For 9 films with (10-11) faces we calculated work function and mean nearest-neighbour distance with PBEsol, using VASP, and collected the results in the table.

```
crystal         crystal structure                    film  work function (eV)  mean nearest-neighbour distance (Å)
Mg6CdHg(10-11)                  –  7 Å, Hg at the surface                3.80                                2.933
Bi(10-11)                    R-3m                  18.6 Å                4.27                                3.089
Ag(10-11)                    R-3m                   9.8 Å                4.53                                2.828
Fe2Ni(10-11)            CdI2 type                   9.9 Å                4.98                                2.384
PtTe(10-11)                  R-3m                   6.8 Å                4.36                                2.586
MgAl2(10-11)                P-3m1                  10.1 Å                3.87                                2.833
Cu3Pt2(10-11)                R-3m                   4.6 Å                5.24                                2.450
Lu2Y4C3(10-11)                  –  9 Å, Lu at the surface                2.90                                2.355
Te(10-11)                  P3_221                  14.8 Å                4.61                                2.896
```

The largest mean nearest-neighbour distance in the table belongs to Bi(10-11), at 3.089 Å. At the other end is Lu2Y4C3(10-11), with 2.355 Å. For these crystals, the work function and the mean nearest-neighbour distance show no evident connection.